**The distance to the site's neighbours and maximum atomic spin moment of point defects in crystals that contain selenium**

The following data cover 14 point defects in crystals that contain selenium. Their distance to the site's neighbours and maximum atomic spin moment were calculated with r2SCAN+rVV10, using VASP.

```
crystal     crystal structure                      defect  mean distance to neighbours (Å)  max. spin moment of an atom (μB)
PtSe2               CdI2 type  Fe-doped, cell of 27 atoms                            2.429                               1.2
Bi2SeO5                  Aem2  Ge-doped, cell of 32 atoms                            1.823                               0.4
BiSb3Se6                  R3m  Si-doped, cell of 30 atoms                            2.778                               0.2
V2Mo2Te7Se               P3m1                      25% Fe                            2.616                               2.5
InSe                 P6_3/mmc  Mo-doped, cell of 32 atoms                            2.736                               1.8
HfSe2               CdI2 type  Mo-doped, cell of 27 atoms                            2.625                               1.9
GeSnSe2                Pmn2_1                      25% Al                            2.454                               0.2
Mo2TeSe2S                P3m1                      25% Cl                            2.593                               0.9
Al4TeSe2S                P3m1  Bi-doped, cell of 32 atoms                            2.676                               0.3
Mo4Te5Se3                  Pm                    12.5% Al                            2.664                               0.5
ZrSe2               CdI2 type  Ru-doped, cell of 27 atoms                            2.570                               1.2
HgSe                   P3_221  Mn-doped, cell of 24 atoms                            2.532                               4.4
SiSe2                    Ibam  Fe-doped, cell of 36 atoms                            2.338                               3.3
WSe2                 P6_3/mmc  Fe-doped, cell of 24 atoms                            2.478                               2.5
```

Within this set of crystals, the distance to the site's neighbours cannot be read off from the maximum atomic spin moment.